# Crystals that contain ruthenium and their elastic constant C44, formation energy and density

Calculations with PW91, carried out in VASP, yielded the elastic constant C44, formation energy and density of the 6 crystals that contain ruthenium shown in the table.

| crystal | structure | C44 (GPa) | formation energy (eV/atom) | density (g/cm³) |
|---|---|---|---|---|
| AlCu2Ru | Heusler | 95.83 | -0.0227 | 8.099 |
| FeRu | CsCl type | 149.78 | 0.1924 | 10.110 |
| GaRu | CsCl type | 105.09 | -0.2607 | 10.173 |
| AlRu | CsCl type | 121.73 | -0.6603 | 7.825 |
| HfRu | CsCl type | 76.95 | -0.8045 | 13.579 |
| TiRu | CsCl type | 84.76 | -0.7590 | 8.452 |

With 149.78 GPa, the elastic constant C44 of FeRu is the highest in the table. That of HfRu, 76.95 GPa, is the lowest. A higher elastic constant C44 is in general accompanied by a higher formation energy. One departure is seen for AlRu, whose elastic constant C44 of 121.73 GPa is higher than the 95.83 GPa of AlCu2Ru, while its formation energy of -0.6603 eV/atom is lower than the -0.0227 eV/atom of AlCu2Ru.